Band gap and volume per atom of selected crystals of four elements

Below are 8 crystals of four elements with their band gap and volume per atom. The values come from LDA calculations in CP2K. The mean atomic mass is not a calculated result. It follows from the formula.

\begin{tabular}{lrrrr}
\hline
crystal & structure & band gap (eV) & mean atomic mass (u) & volume per atom (Å³) \\
\hline
AlSbPN & P3m1 & 0.000 & 48.43 & 18.3 \\
Cd2Hg3Se2S3 & R3m & 0.000 & 108.07 & 25.9 \\
Si2Ge3Sn2C & R3m & 0.000 & 65.44 & 20.9 \\
ZrTiMo2C4 & C2/m & 0.000 & 47.38 & 10.5 \\
Zn2Cd2SeS3 & P3m1 & 0.571 & 66.34 & 22.1 \\
ZrSi5Ge2C4 & R3 & 0.581 & 35.41 & 13.5 \\
MgCdTeSe & P3m1 & 0.657 & 85.82 & 30.0 \\
Rb2CdSe2O6 & R-3m & 3.785 & 48.84 & 16.4 \\
\hline
\end{tabular}

No clear link between the volume per atom and the band gap can be seen here. Crystals that contain selenium (4 of them) have an average band gap of 1.253 eV, and the others one of 0.145 eV.

Calculated band gaps from LDA are, as a rule, smaller than measured gaps.